Computed band gap, surface energy, ionisation energy and electron affinity for films with (11-20) faces

For 7 films with (11-20) faces, the band gap, surface energy, ionisation energy and electron affinity were calculated with PBEsol using VASP. The results are tabulated below.

```json
[
  {"crystal": "AlInSe3(11-20)", "crystal structure": "R3c", "film": "13.3 Å", "band gap (eV)": 0.86, "surface energy (J/m²)": 0.406, "ionisation energy (eV)": 5.93, "electron affinity (eV)": 5.069},
  {"crystal": "HgSe(11-20)", "crystal structure": "wurtzite", "film": "6.5 Å", "band gap (eV)": 1.05, "surface energy (J/m²)": 0.180, "ionisation energy (eV)": 5.53, "electron affinity (eV)": 4.487},
  {"crystal": "Al3InN4(11-20)", "crystal structure": "P3m1", "film": "4.8 Å", "band gap (eV)": 1.13, "surface energy (J/m²)": 1.970, "ionisation energy (eV)": 5.28, "electron affinity (eV)": 4.159},
  {"crystal": "MgCd3Te4(11-20)", "crystal structure": "R3m", "film": "6.9 Å", "band gap (eV)": 1.71, "surface energy (J/m²)": 0.315, "ionisation energy (eV)": 5.36, "electron affinity (eV)": 3.654},
  {"crystal": "Al2In3P5(11-20)", "crystal structure": "R3m", "film": "4.0 Å", "band gap (eV)": 1.89, "surface energy (J/m²)": 0.622, "ionisation energy (eV)": 5.64, "electron affinity (eV)": 3.747},
  {"crystal": "Cd5Se2S3(11-20)", "crystal structure": "R3m", "film": "4.2 Å", "band gap (eV)": 2.02, "surface energy (J/m²)": 0.318, "ionisation energy (eV)": 5.87, "electron affinity (eV)": 3.846},
  {"crystal": "MgZn3S4(11-20)", "crystal structure": "P3m1", "film": "5.7 Å", "band gap (eV)": 2.89, "surface energy (J/m²)": 0.521, "ionisation energy (eV)": 6.19, "electron affinity (eV)": 3.309}
]
```

- The electron affinity mostly fell as the band gap rose across the table.
- Against this, Cd5Se2S3(11-20) had a larger band gap than MgCd3Te4(11-20) (2.02 eV and 1.71 eV), while its electron affinity was larger (3.846 eV and 3.654 eV).
- Across the table, the electron affinity ranged from 3.309 eV for MgZn3S4(11-20) to 5.069 eV for AlInSe3(11-20).
- For the 3 entries that contain selenium, the mean electron affinity came to 4.467 eV. For the others it came to 3.717 eV.